We used Quantum ESPRESSO with PBE to calculate the gap between filled and empty levels and maximum shift of a host atom of 10 point defects in crystals that contain silicon, and the table summarizes what came out.

```json
[
  {"crystal": "Si3Ge3N8", "crystal structure": "P-6", "defect": "N vacancy (next to 2 Ge and 1 Si), cell of 27 atoms", "gap between filled and empty levels (eV)": 0.000, "max. shift of a host atom (Å)": 0.81},
  {"crystal": "SiGeO4", "crystal structure": "C222_1", "defect": "O vacancy (site 2 of 2), cell of 23 atoms", "gap between filled and empty levels (eV)": 4.406, "max. shift of a host atom (Å)": 0.61},
  {"crystal": "Si2GeSn", "crystal structure": "P3m1", "defect": "Si vacancy (next to 1 Ge and 3 Sn), cell of 35 atoms", "gap between filled and empty levels (eV)": 0.000, "max. shift of a host atom (Å)": 0.37},
  {"crystal": "SiGe3O8", "crystal structure": "P2", "defect": "O vacancy (site 2 of 4), cell of 23 atoms", "gap between filled and empty levels (eV)": 1.580, "max. shift of a host atom (Å)": 0.32},
  {"crystal": "SiC", "crystal structure": "P3m1", "defect": "Si vacancy (site 1 of 5), cell of 39 atoms", "gap between filled and empty levels (eV)": 0.357, "max. shift of a host atom (Å)": 0.31},
  {"crystal": "Si5GeN8", "crystal structure": "Pm", "defect": "Ge-on-N antisite (site 6 of 8), cell of 28 atoms", "gap between filled and empty levels (eV)": 0.000, "max. shift of a host atom (Å)": 0.29},
  {"crystal": "Si3N4", "crystal structure": "P6_3/m", "defect": "Si interstitial, cell of 29 atoms", "gap between filled and empty levels (eV)": 1.000, "max. shift of a host atom (Å)": 0.27},
  {"crystal": "W2MoSi6", "crystal structure": "C222", "defect": "H interstitial, cell of 37 atoms", "gap between filled and empty levels (eV)": 0.000, "max. shift of a host atom (Å)": 0.16},
  {"crystal": "SiGe", "crystal structure": "zinc blende", "defect": "Si vacancy, cell of 31 atoms", "gap between filled and empty levels (eV)": 0.000, "max. shift of a host atom (Å)": 0.12},
  {"crystal": "SiO2", "crystal structure": "P4_2/mnm", "defect": "O vacancy, cell of 23 atoms", "gap between filled and empty levels (eV)": 3.480, "max. shift of a host atom (Å)": 0.08}
]
```

Within this table, the gap between filled and empty levels and the maximum shift of a host atom show no clear relation to each other.